For 9 crystals that contain bismuth I give here the formation energy, bulk modulus and density. The values come from my own calculations with PBEsol, run in VASP.

| crystal | structure | formation energy (eV/atom) | bulk modulus (GPa) | density (g/cm³) |
|---|---|---|---|---|
| Al4Bi3As | P-4m2 | 0.0118 | 48.1 | 5.7 |
| Na6BiAs | P-6m2 | -0.3758 | 20.8 | 3.2 |
| KBiS2 | R-3m | -0.8268 | 42.0 | 4.9 |
| PbBi | P4/mmm | 0.0239 | 50.8 | 11.4 |
| ThBi | NiAs type | -0.5101 | 72.2 | 10.8 |
| BaAgBi | P6_3/mmc | -0.6760 | 39.6 | 7.9 |
| YSc3Ni4Bi4 | P-43m | -0.6899 | 97.3 | 8.9 |
| AlGa3Bi4 | P-43m | 0.0689 | 42.3 | 7.0 |
| BiSb3 | Fm-3m | 0.1662 | 66.9 | 8.8 |

Of the crystals listed, PbBi has the highest density, 11.4 g/cm³, and Na6BiAs the lowest, 3.2 g/cm³. Where one crystal has a higher bulk modulus than another, its density is usually higher too.

Al4Bi3As has a higher bulk modulus than BaAgBi (48.1 GPa against 39.6 GPa), yet its density is lower: 5.7 g/cm³ against 7.9 g/cm³. Likewise, YSc3Ni4Bi4 runs against the tendency when set beside PbBi: its bulk modulus is higher (97.3 GPa against 50.8 GPa), while its density is lower (8.9 g/cm³ against 11.4 g/cm³).